**Maximum zone-centre phonon frequency without LO shift and mean nearest-neighbour distance for a set of crystals of space group I4/mcm**

Given below are maximum zone-centre phonon frequency without LO shift and mean nearest-neighbour distance of 8 crystals of space group I4/mcm, as calculated with MACE-MPA-0 using MACE 0.3.16.

```
crystal,"max. phonon at Γ, no LO shift (cm⁻¹)",mean nearest-neighbour distance (Å)
NiMo2,269.9,2.481
Na2Ga,157.2,3.030
CaPbO3,682.2,2.228
NaGaSe2,257.6,2.664
GaInTe2,209.2,2.874
Ga2Ge,143.6,2.716
SrSnO3,714.1,2.186
Ba4NaBi3O,280.5,2.916
```

The mean nearest-neighbour distance ranges from 2.186 Å for SrSnO3 to 3.030 Å for Na2Ga. Where the maximum zone-centre phonon frequency without LO shift is higher, the mean nearest-neighbour distance is usually smaller. The trend is not followed by Ba4NaBi3O and NaGaSe2. The maximum zone-centre phonon frequency without LO shift of Ba4NaBi3O is higher (280.5 cm⁻¹, against 257.6 cm⁻¹ for NaGaSe2), while the mean nearest-neighbour distance of Ba4NaBi3O, at 2.916 Å, is larger than the 2.664 Å of NaGaSe2.